# Computed maximum atomic spin moments for a set of crystals of space group P3m1

The maximum atomic spin moments in this table belong to 10 crystals of space group P3m1 and result from calculations with r2SCAN in VASP. Before these calculations, another method, PBE, relaxed the structures. Note the difference in origin: the calculations give the other values, while the formula gives the mean atomic mass.

| crystal | mean atomic mass (u) | max. spin moment of an atom (μB) |
|---|---|---|
| MgCuO2 | 30 | 0.624 |
| ZnCoO2 | 39 | 2.631 |
| Ti2TaMoCN3 | 53 | 0.561 |
| FeCo2Ni | 58 | 2.810 |
| Fe8W3Mo | 91 | 2.559 |
| TaFe8W3 | 98 | 2.560 |
| Co2AgIr | 104 | 2.039 |
| CoCuAu | 106 | 2.054 |
| NiPt2Rh | 138 | 1.144 |
| CuAgPtIr | 140 | 0.645 |

FeCo2Ni has the largest maximum atomic spin moment in the table, 2.810 μB, and Ti2TaMoCN3 has the smallest, 0.561 μB. Knowing the mean atomic mass of a crystal here tells you little about its maximum atomic spin moment.